Calculated maximum shift of a host atom and maximum gap near the Fermi level for lithium interstitials

The table lists maximum shift of a host atom and maximum gap near the Fermi level for 20 lithium interstitials. We compute every value with PBEsol, running the unnamed code.

| crystal | crystal structure | defect | max. shift of a host atom (Å) | max. gap near the Fermi level (eV) |
|---|---|---|---|---|
| Li2BrCl | P3m1 | Li interstitial, cell of 37 atoms | 0.295 | 4.875 |
| ZrO2 | P4_2/nmc | Li interstitial, cell of 49 atoms | 0.169 | 3.956 |
| Zr2HfGeO8 | Pm | Li interstitial, cell of 25 atoms | 0.348 | 3.535 |
| PbSO3 | P2_1/m | Li interstitial, cell of 41 atoms | 0.443 | 3.242 |
| ScAl2BiO6 | R3 | Li interstitial, cell of 41 atoms | 1.149 | 2.918 |
| Na7Al3O8 | P-1 | Li interstitial, cell of 37 atoms | 1.433 | 2.844 |
| Mg5ZnO6 | Cm | Li interstitial, cell of 37 atoms | 0.189 | 2.570 |
| SrZrTeO6 | P312 | Li interstitial, cell of 28 atoms | 0.111 | 2.503 |
| Mg3Zn2O5 | R-3m | Li interstitial, cell of 41 atoms | 0.328 | 2.336 |
| SrTiO3 | I4/mcm | Li interstitial, cell of 41 atoms | 0.343 | 2.125 |
| GaN | wurtzite | Li interstitial, +2% biaxial strain in the (0001) plane, cell of 37 atoms | 0.114 | 1.625 |
| GaCuSiSe4 | I-4 | Li interstitial, cell of 36 atoms | 0.205 | 1.370 |
| AlIn3P4 | P-43m | Li interstitial, cell of 33 atoms | 0.072 | 1.213 |
| Sc3Al3GaIn4BN12 | P3 | Li interstitial, cell of 25 atoms | 0.228 | 1.039 |
| Hf2InPt2Sb | I-42d | Li interstitial, cell of 25 atoms | 0.086 | 0.931 |
| In2O3 | Pbcn | Li interstitial, cell of 41 atoms | 0.414 | 0.857 |
| SnC | P6_3mc | Li interstitial, cell of 49 atoms | 0.086 | 0.802 |
| Ba2MgP2 | Ibam | Li interstitial, cell of 31 atoms | 0.339 | 0.769 |
| Sc2InN3 | P-3m1 | Li interstitial, cell of 49 atoms | 0.322 | 0.669 |
| Cu2O | Pn-3m | Li interstitial, cell of 25 atoms | 0.888 | 0.395 |

Of all these crystals, the Li interstitial in AlIn3P4 shows the smallest maximum shift of a host atom at 0.072 Å, while the Li interstitial in Na7Al3O8 reaches 1.433 Å, the largest maximum shift of a host atom here. Sorting by maximum gap near the Fermi level doesn't sort the crystals by maximum shift of a host atom in any clear way.